Crystals that contain sodium: calculated minimum optical phonon frequency and density

The table gives the minimum optical phonon frequency and density of 9 crystals that contain sodium, all of which I computed at the PET-OMat-S level using UPET 0.3.1.

```json
[
  {"crystal": "NaLi2As", "structure": "Heusler", "min. optical phonon at Γ (cm⁻¹)": 145.78, "density (g/cm³)": 2.8},
  {"crystal": "NaCrTeS4", "structure": "P2/m", "min. optical phonon at Γ (cm⁻¹)": 81.85, "density (g/cm³)": 3.3},
  {"crystal": "NaPtGe3", "structure": "I4mm", "min. optical phonon at Γ (cm⁻¹)": 71.89, "density (g/cm³)": 7.1},
  {"crystal": "NaLi2LaBi2", "structure": "P-3m1", "min. optical phonon at Γ (cm⁻¹)": 62.39, "density (g/cm³)": 6.3},
  {"crystal": "RbK3Na4Se4", "structure": "P-43m", "min. optical phonon at Γ (cm⁻¹)": 24.52, "density (g/cm³)": 2.5},
  {"crystal": "NaInB2C2", "structure": "P-3m1", "min. optical phonon at Γ (cm⁻¹)": -66.48, "density (g/cm³)": 4.6},
  {"crystal": "Na5LiS6", "structure": "Amm2", "min. optical phonon at Γ (cm⁻¹)": -73.56, "density (g/cm³)": 2.0},
  {"crystal": "NaCuB2Te4", "structure": "I422", "min. optical phonon at Γ (cm⁻¹)": -87.86, "density (g/cm³)": 5.7},
  {"crystal": "NaW3O9", "structure": "P6/mmm", "min. optical phonon at Γ (cm⁻¹)": -376.81, "density (g/cm³)": 6.3}
]
```

No consistent trend links the density to the minimum optical phonon frequency among these crystals. I find the highest minimum optical phonon frequency for NaLi2As and the lowest for NaW3O9, at 145.78 cm⁻¹ and −376.81 cm⁻¹ respectively. Following common practice, I give imaginary phonon frequencies in the table as negative values, and each of them marks the structure as unstable in this form. The calculations say nothing about whether each of these crystals can be produced, and some have so far only been described on paper.